## Current results on density and volume per atom for crystals that contain zinc

The table below lists the density and volume per atom I have calculated so far for 9 crystals that contain zinc, using PET-MAD-S 1.6 in UPET 0.3.1.

```
crystal,structure,density (g/cm³),volume per atom (Å³)
Mg3ZnSe2S2,Pm,3.2,23.56
ZnGeN2,P2_1/c,5.8,11.95
Zn3Cd2Te4Se,Imm2,5.6,29.82
LaZn2,Imma,6.8,22.02
ZnHg4Se5,I-4m2,7.4,28.23
HfZnCu2Se4,I-4,6.2,22.88
CaZnO2,P-4m2,4.4,13.01
La2ZnGaAg4,R-3m,8.1,21.73
ZnAu2Sb2,I4/mmm,10.2,22.84
```

- Knowing the density of a crystal here tells me little about its volume per atom.
- To obtain the density in g/cm³, I take the mean atomic mass in u, divide it by the volume per atom in Å³ and multiply the result by 1.6605.
- Of the crystals in the table, ZnAu2Sb2 has the highest density (10.2 g/cm³) and Mg3ZnSe2S2 the lowest density (3.2 g/cm³).